# Point defects in crystals that contain indium and their outward shift of the neighbours, maximum shift of a host atom and defect formation energy

Here we collect the outward shift of the neighbours, maximum shift of a host atom and defect formation energy of 9 point defects in crystals that contain indium. The values come from calculations with PET-OMat-S, run in UPET.

```
crystal   crystal structure                                            defect  mean outward shift of neighbours (Å)  max. shift of a host atom (Å)  defect formation energy (eV)
InBSbP                  R3m                       P vacancy, cell of 27 atoms                                 0.372                            0.4                         1.659
In3SbP2                C222  In-on-P antisite (site 3 of 3), cell of 24 atoms                                 0.196                            0.3                         1.540
GaIn3O6                  R3                      Ga vacancy, cell of 39 atoms                                 0.231                            0.2                         9.033
InPd5As              P4/mmm               In-on-As antisite, cell of 28 atoms                                 0.105                            0.1                         0.910
In2PN                 P-4m2                       N vacancy, cell of 31 atoms                                 0.096                            0.1                         0.530
InAlN2                I-42d                      Al vacancy, cell of 31 atoms                                 0.318                            0.3                         9.278
AlGaInN3               P3m1        Al vacancy (site 2 of 2), cell of 35 atoms                                 0.438                            0.5                         7.906
Zr3InN2            P6_3/mmc               Zr-on-In antisite, cell of 36 atoms                                 0.007                            0.0                         0.881
In2TeSe              P4/mmm                      Te vacancy, cell of 31 atoms                                −0.244                            0.3                         1.015
```

In this table, the maximum shift of a host atom of the Al vacancy in AlGaInN3 is the largest, at 0.5 Å. That of the Zr-on-In antisite in Zr3InN2 is the smallest, at 0.0 Å. Crystals with a larger outward shift of the neighbours mostly have a larger maximum shift of a host atom as well. The In-on-As antisite in InPd5As and the Te vacancy in In2TeSe go against this trend. The In-on-As antisite in InPd5As has the larger outward shift of the neighbours of the two, 0.105 Å against −0.244 Å. Yet its maximum shift of a host atom is smaller: 0.1 Å against 0.3 Å.

The energies are for neutral defects. Atoms are taken from or given to the pure elements.